The change in volume per atom and distance to the site's neighbours shown below for 11 point defects in crystals that contain beryllium were calculated with SevenNet-0, with every run done in SevenNet 0.13.0.

```
crystal,crystal structure,defect,change in volume (%),mean distance to neighbours (Å)
BeGeAsP,R3m,14.3% S,-1.00,2.2069
MgBe8CdCu2,P-4m2,"Pd-doped, cell of 48 atoms",0.66,2.6477
ZnBe4Pd,F-43m,"Al-doped, cell of 24 atoms",0.48,2.6076
ZnBeO2,P3m1,16.7% In,2.85,2.2361
ZnBe3O4,Amm2,"Cl-doped, cell of 32 atoms",4.28,2.0837
BeCdTeSe,P3m1,"Br-doped, cell of 36 atoms",0.73,2.8260
KBe2BO3F2,R32,"Ge-doped, cell of 36 atoms",2.97,1.7730
TiVBe4,F-43m,12.5% Zr,1.23,2.6982
Be3CuO4,Amm2,"N-doped, cell of 32 atoms",0.38,1.7242
Be3CdSeS3,P3m1,"Sb-doped, cell of 32 atoms",1.45,2.3313
CaBe2Ge2,P4/nmm,"Al-doped, cell of 30 atoms",2.13,2.4968
```

Across the table, the distance to the site's neighbours does not follow the change in volume per atom in any obvious way.